For 13 crystals of space group P4/mcc that contain phosphorus, the lattice parameter a and formation energy were calculated with PBE using VASP, and the results are given below.

\begin{tabular}{lrr}
\hline
crystal & a (Å) & formation energy (eV/atom) \\
\hline
CoW4P & 5.877 & -0.11 \\
V4CoP & 5.687 & -0.39 \\
Nb4FeP & 6.119 & -0.39 \\
Ta4FeP & 6.110 & -0.42 \\
Ta4NiP & 6.156 & -0.47 \\
Ta4CoP & 6.147 & -0.47 \\
Tb4CoP & 6.777 & -0.48 \\
Hf4FeP & 6.304 & -0.56 \\
Zr4FeP & 6.371 & -0.56 \\
Sc4CoP & 6.371 & -0.59 \\
Lu4NiP & 6.597 & -0.59 \\
Hf4NiP & 6.414 & -0.65 \\
Zr4NiP & 6.480 & -0.68 \\
\hline
\end{tabular}

At 6.777 Å, Tb4CoP showed the largest lattice parameter a of the table. V4CoP showed the smallest lattice parameter a, at 5.687 Å. As a tendency, the lattice parameter a was smaller for crystals with a higher formation energy. Against this tendency, the lattice parameter a of Tb4CoP (6.777 Å) was larger than that of Sc4CoP (6.371 Å), even though its formation energy was higher (−0.48 eV/atom against −0.59 eV/atom).